The table below lists the lattice parameter c and volume per atom of 18 crystals of the WC type, all calculated with LDA in GPAW.

| crystal | c (Å) | volume per atom (Å³) |
|---|---|---|
| GaP | 3.11 | 16.9 |
| TaP | 3.30 | 15.2 |
| AlP | 3.03 | 16.2 |
| HfSe | 3.56 | 18.4 |
| NiPt | 4.15 | 12.7 |
| NbP | 3.30 | 15.3 |
| AgPt | 4.70 | 15.2 |
| RuMo | 4.36 | 14.0 |
| TiS | 3.16 | 14.0 |
| ZnAg | 4.28 | 14.7 |
| HfS | 3.38 | 16.3 |
| MoGe | 3.54 | 15.2 |
| ZrS | 3.40 | 16.9 |
| LaY | 5.72 | 31.3 |
| CuIr | 4.23 | 12.7 |
| IrRu | 4.29 | 13.4 |
| MoP | 3.15 | 13.9 |
| ScN | 2.77 | 11.1 |

Volume per atom and lattice parameter c do not appear to be connected in any clear way across these crystals. Replacing one element by its heavier neighbour in the same group does not shift the volume per atom consistently one way, as TiS 14.0 Å³, ZrS 16.9 Å³, HfS 16.3 Å³ shows.